# Calculated density and Young's modulus for crystals that contain mercury

The table lists the density and Young's modulus of 18 crystals that contain mercury, all calculated with MACE-MPA-0 in MACE 0.3.16.

```
crystal               density (g/cm³)  Young's modulus (GPa)
CsHg2 (cubic Laves)               7.6                   7.55
RbCd3HgAs3 (Pmm2)                 6.2                  22.14
HgO (P3_121)                     10.0                  35.53
CdHg2Te3 (P3m1)                   6.7                  36.05
Li4Mg3Hg (Im-3m)                  3.2                  36.65
ZnCdHgTe3 (P3m1)                  6.1                  37.97
CsYHgS3 (Cmcm)                    4.8                  40.32
ZnCd2HgS4 (Pm)                    5.2                  45.17
Mg5ZnHg2Se4S4 (Imm2)              4.2                  45.61
MgZn2HgO4 (P3m1)                  6.4                  47.93
ZnHgSeS (Pmm2)                    6.2                  48.61
Zn2BeHgTe4 (Pm)                   6.0                  53.65
HfHgO3 (R32)                      9.2                  68.27
Y4CdAgHg2 (R-3m)                  7.9                  69.77
ScZrAg5Hg (Amm2)                  9.4                  78.92
Mg3ZnHg2O6 (C2)                   6.3                  83.02
Mg3Zn2HgO6 (Cm)                   5.3                  90.55
AlGaHgO4 (R3m)                    7.3                  91.74
```

- The density ranges from 3.2 g/cm³ for Li4Mg3Hg up to 10.0 g/cm³ for HgO.
- Knowing the Young's modulus of one of these crystals tells us little about its density.
- Averaged over the 5 crystals that contain magnesium, the density comes to 5.1 g/cm³. For the remaining crystals the mean is 7.1 g/cm³.